Below you will find 12 films that contain iron with their mean nearest-neighbour distance, maximum atomic spin moment and surface energy, all of them computed with PBEsol in Quantum ESPRESSO.

```json
[
  {"crystal": "FeB(001)", "crystal structure": "Cmcm", "film": "8.9 Å", "mean nearest-neighbour distance (Å)": 1.93, "max. spin moment of an atom (μB)": 1.652, "surface energy (J/m²)": 3.45},
  {"crystal": "FeCoB(110)", "crystal structure": "Fmmm", "film": "5.3 Å", "mean nearest-neighbour distance (Å)": 2.03, "max. spin moment of an atom (μB)": 2.595, "surface energy (J/m²)": 3.03},
  {"crystal": "Fe2B(101)", "crystal structure": "I4/mcm", "film": "4.8 Å", "mean nearest-neighbour distance (Å)": 2.04, "max. spin moment of an atom (μB)": 2.319, "surface energy (J/m²)": 3.12},
  {"crystal": "MnFe2Co2(001)", "crystal structure": "C2/m", "film": "8.9 Å", "mean nearest-neighbour distance (Å)": 2.37, "max. spin moment of an atom (μB)": 2.659, "surface energy (J/m²)": 2.95},
  {"crystal": "FeNi(10-10)", "crystal structure": "R-3m", "film": "4.3 Å", "mean nearest-neighbour distance (Å)": 2.37, "max. spin moment of an atom (μB)": 2.824, "surface energy (J/m²)": 2.63},
  {"crystal": "Fe2Co5(100)", "crystal structure": "C2/m", "film": "8.1 Å", "mean nearest-neighbour distance (Å)": 2.37, "max. spin moment of an atom (μB)": 2.788, "surface energy (J/m²)": 2.72},
  {"crystal": "FeCu(11-20)", "crystal structure": "R-3m", "film": "4.9 Å", "mean nearest-neighbour distance (Å)": 2.38, "max. spin moment of an atom (μB)": 2.748, "surface energy (J/m²)": 2.27},
  {"crystal": "FeCoNi2(110)", "crystal structure": "Pmmm", "film": "4.0 Å", "mean nearest-neighbour distance (Å)": 2.38, "max. spin moment of an atom (μB)": 2.771, "surface energy (J/m²)": 2.01},
  {"crystal": "FeCo(110)", "crystal structure": "CsCl type", "film": "6.0 Å", "mean nearest-neighbour distance (Å)": 2.39, "max. spin moment of an atom (μB)": 2.832, "surface energy (J/m²)": 2.67},
  {"crystal": "FeNi3(111)", "crystal structure": "Cu3Au type", "film": "8.1 Å", "mean nearest-neighbour distance (Å)": 2.42, "max. spin moment of an atom (μB)": 2.912, "surface energy (J/m²)": 2.39},
  {"crystal": "Fe4Co(001)", "crystal structure": "I4/mmm", "film": "21.1 Å", "mean nearest-neighbour distance (Å)": 2.42, "max. spin moment of an atom (μB)": 2.883, "surface energy (J/m²)": 3.07},
  {"crystal": "FeCoNi(010)", "crystal structure": "Imm2", "film": "7.0 Å", "mean nearest-neighbour distance (Å)": 2.43, "max. spin moment of an atom (μB)": 2.837, "surface energy (J/m²)": 2.79}
]
```

On the whole, the mean nearest-neighbour distance tends to be larger where the maximum atomic spin moment is larger. Compare FeNi(10-10) and FeCu(11-20): the maximum atomic spin moment is larger for FeNi(10-10) (2.824 μB, against 2.748 μB), but the mean nearest-neighbour distance is smaller (2.37 Å, against 2.38 Å). FeCoNi(010) has the largest mean nearest-neighbour distance in the table, 2.43 Å, and FeB(001) the smallest, 1.93 Å.